# Formation energy, band gap and lattice parameter a computed for crystals of space group P-62m that contain arsenic

The table lists formation energy, band gap and lattice parameter a for 7 crystals of space group P-62m that contain arsenic, calculated with SCAN in VASP 6.6.1.

<table>
<tr><th>crystal</th><th>formation energy (eV/atom)</th><th>band gap (eV)</th><th>a (Å)</th></tr>
<tr><td>TaAs</td><td>0.08</td><td>0.0</td><td>6.436</td></tr>
<tr><td>Mo6As5P</td><td>−0.32</td><td>0.0</td><td>5.726</td></tr>
<tr><td>Ta6As5P</td><td>−0.61</td><td>0.0</td><td>5.835</td></tr>
<tr><td>Nb6As5P</td><td>−0.79</td><td>0.0</td><td>5.894</td></tr>
<tr><td>Mg4AsBr5</td><td>−1.43</td><td>2.4</td><td>7.789</td></tr>
<tr><td>Mg4AsBr3Cl2</td><td>−1.54</td><td>2.6</td><td>7.472</td></tr>
<tr><td>Mg4AsCl5</td><td>−1.68</td><td>3.2</td><td>7.450</td></tr>
</table>

The lattice parameter a is largest for Mg4AsBr5 at 7.789 Å and smallest for Mo6As5P at 5.726 Å. A larger lattice parameter a tends to go with a larger band gap in this set. The trend breaks for Mg4AsBr5 and Mg4AsCl5. Although the lattice parameter a of Mg4AsBr5 is larger, at 7.789 Å against 7.450 Å, its band gap of 2.4 eV is smaller than the 3.2 eV of Mg4AsCl5.